## Fermi velocity and mean nearest-neighbour distance across crystals that contain copper

The table below lists Fermi velocity and mean nearest-neighbour distance for 14 crystals that contain copper. All values were calculated with AM05 in VASP.

```
crystal      structure  mean Fermi velocity (×10⁵ m/s)  mean nearest-neighbour distance (Å)
AlCuSn            I4mm                           11.75                               2.6809
In2Cu           P4/mmm                           11.59                               2.7254
GaCuSn            I4mm                           11.48                               2.6957
AlCuAg2          I-4m2                           10.10                               2.7042
CuAg              Pmmn                            9.76                               2.6418
InCuAgPt          Pmmm                            7.84                               2.7705
InNiCuAg          Pmmm                            6.41                               2.6576
AlNiCuMo          P4mm                            4.86                               2.5093
CoCu3             R-3m                            4.18                               2.4865
InCuAgRu          Pmmm                            3.35                               2.7115
TiAlNiCu         F-43m                            3.10                               2.5499
AlCuRu2          I-4m2                            2.63                               2.6176
Cu2ClF          P4/mmm                            1.84                               2.2243
Cu2O      antifluorite                            1.12                               2.1964
```

Crystals with a larger mean nearest-neighbour distance mostly have a higher Fermi velocity as well. It is a tendency, not a strict rule. InCuAgPt is one case that doesn't fit. Its mean nearest-neighbour distance of 2.7705 Å is larger than the 2.6809 Å of AlCuSn. Its Fermi velocity of 7.84 ×10⁵ m/s is lower than the 11.75 ×10⁵ m/s of AlCuSn. The Fermi velocity ranges from 1.12 ×10⁵ m/s for Cu2O to 11.75 ×10⁵ m/s for AlCuSn. In2Cu has a mean nearest-neighbour distance of 2.7254 Å and InCuAgRu one of 2.7115 Å, nearly the same. The Fermi velocity is 11.59 ×10⁵ m/s for In2Cu but 3.35 ×10⁵ m/s for InCuAgRu.